Computed change in volume per atom and distance to the site's neighbours for arsenic-doped crystals that contain titanium

For 14 arsenic-doped crystals that contain titanium, the change in volume per atom and distance to the site's neighbours given below were calculated with MACE-MPA-0 in MACE.

```
crystal     crystal structure                                                               defect  change in volume (%)  mean distance to neighbours (Å)
TiSi                     Cmmm  As-doped, +0.8% biaxial strain in the (010) plane, cell of 32 atoms                   2.8                            2.814
Ti4BS2N                 P-3m1                                           As-doped, cell of 32 atoms                   3.7                            2.435
ZrTiSi2                Pmc2_1                                           As-doped, cell of 32 atoms                   0.4                            2.688
Ti2CS                P6_3/mmc                                           As-doped, cell of 32 atoms                   3.5                            2.420
ZrTiSi4                  Amm2                                           As-doped, cell of 30 atoms                   0.6                            2.791
TiSiGe                   F222                                           As-doped, cell of 36 atoms                   0.5                            2.766
ZrHf2TiSi4                 Pm                                           As-doped, cell of 32 atoms                   0.4                            2.706
HfTi3N2                  Amm2                                           As-doped, cell of 24 atoms                   5.7                            2.394
Ti3GeC2              P6_3/mmc                                           As-doped, cell of 48 atoms                  -0.1                            2.923
BaTiO3                   Amm2                                           As-doped, cell of 40 atoms                   5.8                            2.343
TiSi2                    Fddd    As-doped, +1% biaxial strain in the (001) plane, cell of 36 atoms                   0.2                            2.727
TiSiC2                   P3m1                                           As-doped, cell of 48 atoms                   2.0                            2.298
TiTaSi4                  F222                                           As-doped, cell of 36 atoms                   0.4                            2.878
Ti                        hcp                                           As-doped, cell of 36 atoms                  -0.8                            2.871
```

The distance to the site's neighbours broadly decreases as the change in volume per atom increases across the table. Compared with As-doped ZrTiSi2, As-doped TiSi has a larger change in volume per atom (2.8 % against 0.4 %) but a larger distance to the site's neighbours (2.814 Å against 2.688 Å), contrary to the trend. Among these crystals, the change in volume per atom is largest for As-doped BaTiO3 (5.8 %) and smallest for As-doped Ti (-0.8 %).